**Computed Poisson's ratio, lattice parameter a and band gap of crystals of space group P-42_1m that contain oxygen**

This data set lists the Poisson's ratio, lattice parameter a and band gap of 6 crystals of space group P-42_1m that contain oxygen, all calculated with r2SCAN in VASP 6.6.1.

```json
[
  {"crystal": "MgBi2O6", "Poisson's ratio": 0.3088, "a (Å)": 4.9014, "band gap (eV)": 0.00},
  {"crystal": "HfGeO4", "Poisson's ratio": 0.2753, "a (Å)": 4.6139, "band gap (eV)": 3.21},
  {"crystal": "MgAs2O6", "Poisson's ratio": 0.2743, "a (Å)": 4.4619, "band gap (eV)": 0.80},
  {"crystal": "GeSnO4", "Poisson's ratio": 0.2751, "a (Å)": 4.5883, "band gap (eV)": 1.78},
  {"crystal": "SnSiO4", "Poisson's ratio": 0.2579, "a (Å)": 4.4659, "band gap (eV)": 2.86},
  {"crystal": "RuWO4", "Poisson's ratio": 0.3326, "a (Å)": 4.7693, "band gap (eV)": 0.27}
]
```

Crystals with a larger lattice parameter a mostly have a higher Poisson's ratio as well, though not in every case. MgBi2O6 and RuWO4 go against this tendency. The lattice parameter a of MgBi2O6 (4.9014 Å) is larger than that of RuWO4 (4.7693 Å), yet its Poisson's ratio (0.3088) is lower than the Poisson's ratio of RuWO4 (0.3326).